Here we compare 10 crystals that contain chlorine in terms of their minimum direct gaps. The values were computed with r2SCAN+D3(BJ), using VASP. All structures were first relaxed with PBE and then used as they were. Unlike the other columns, the mean atomic mass is not calculated but read off from the formula.

| crystal | structure | mean atomic mass (u) | minimum direct gap (eV) |
|---|---|---|---|
| K2CuBiCl6 | Fm-3m | 56 | 1.94 |
| CuAgCl2 | P4/mmm | 61 | 1.35 |
| CuAuCl2 | P4/mmm | 83 | 1.23 |
| CsCdI2Cl | Pmmm | 107 | 2.20 |
| CuAg3Br2Cl2 | R-3m | 77 | 0.43 |
| CsKTeCl6 | F-43m | 57 | 3.07 |
| LiGaAsCl | I2_12_12_1 | 47 | 1.49 |
| Li2ClF | P4/mmm | 17 | 7.36 |
| Li4BrCl3 | R-3m | 27 | 5.90 |
| Li4AgCl5 | R-3m | 31 | 3.92 |

Of the crystals in the table, Li2ClF has the largest minimum direct gap, at 7.36 eV, and CuAg3Br2Cl2 the smallest, at 0.43 eV. As a rule, crystals with a larger minimum direct gap tend to have a lower mean atomic mass, though the tendency is not strict. A counterexample is provided by CsCdI2Cl and CuAgCl2. With a minimum direct gap of 2.20 eV, CsCdI2Cl lies above CuAgCl2 at 1.35 eV, but its mean atomic mass, at 107 u, is higher than the 61 u found for CuAgCl2. For the 4 crystals that contain lithium, the minimum direct gap averages 4.67 eV. The other crystals in the table average 1.70 eV. It should be kept in mind that some of these crystals exist only on paper. The calculations do not show whether each of them can actually be made.